Crystals that contain germanium: minimum direct gap and density

The following table gives minimum direct gap and density for 17 crystals that contain germanium. Each value is a calculated one. The method is vdW-DF-C09, and the program is SIESTA.

| crystal | minimum direct gap (eV) | density (g/cm³) |
|---|---|---|
| MgGe2SnO7 (C2) | 2.202 | 4.828 |
| ZnGe2SnO7 (C2) | 1.857 | 5.345 |
| CdGe2SnO7 (C2) | 1.629 | 5.631 |
| GeSnN2 (Ima2) | 1.465 | 6.414 |
| Hf3Ge3N8 (R3) | 1.267 | 7.705 |
| ZnGeO2 (P3m1) | 1.129 | 5.035 |
| Ge3Sn3N8 (R3) | 0.824 | 6.230 |
| CdGeN2 (I-42d) | 0.704 | 6.667 |
| CdGeP2 (I-42d) | 0.692 | 4.512 |
| Sc2GeSb2Te7 (P-3m1) | 0.457 | 5.913 |
| ZnAg2GeTe2Se2 (P1) | 0.405 | 5.986 |
| ZnCu2GeS4 (I-42m) | 0.391 | 4.369 |
| CaGe4S5 (I4/mmm) | 0.339 | 3.983 |
| GeBi2Te3Se (R3m) | 0.332 | 7.292 |
| GeS (R3m) | 0.300 | 4.347 |
| GeSnBi4Te8 (Cm) | 0.221 | 7.442 |
| GeSnBi4Se8 (C2/m) | 0.191 | 7.192 |

The minimum direct gap is largest for MgGe2SnO7, at 2.202 eV. It is smallest for GeSnBi4Se8, at 0.191 eV. Knowing the minimum direct gap of a crystal here says little about its density. With 0.704 eV and 0.692 eV, CdGeN2 and CdGeP2 hardly differ in minimum direct gap. In density they clearly do, with 6.667 g/cm³ and 4.512 g/cm³. We can split the table in two. The 4 crystals that contain oxygen average 1.704 eV in minimum direct gap. The others average 0.584 eV.